## Table of density and formation energy for crystals that contain antimony

The table below lists the density and formation energy of 13 crystals that contain antimony, all calculated with PBEsol in VASP.

| crystal | density (g/cm³) | formation energy (eV/atom) |
|---|---|---|
| CoSbS (Pmn2_1) | 7.16 | -0.46 |
| Ga2SbP (Cm) | 5.05 | -0.18 |
| Zr4GeSb7 (Pm) | 7.84 | -0.64 |
| AlB2SbN2 (Cm) | 3.68 | -0.47 |
| AlIn4Sb5 (Imm2) | 5.43 | -0.08 |
| Mg5Co9Sb7 (P-6) | 7.23 | -0.07 |
| NbCo2SbS2 (Pmn2_1) | 6.91 | -0.33 |
| BiSbSe3 (C2/m) | 7.01 | 0.00 |
| AlGa3InSb4As (Cm) | 5.33 | -0.14 |
| Al4Sb3P (Cm) | 3.90 | -0.17 |
| Al4Bi3Sb (I4mm) | 6.47 | 0.08 |
| AlInB2Sb4 (P-4m2) | 5.54 | 0.36 |
| AlIn6Sb5As2 (R3m) | 5.47 | -0.10 |

The formation energy ranges from -0.64 eV/atom for Zr4GeSb7 to 0.36 eV/atom for AlInB2Sb4. The density does not follow the formation energy in any evident way here. If the table is divided into the 4 crystals that contain indium and the others, the mean formation energy of the two groups is 0.01 eV/atom and -0.25 eV/atom respectively.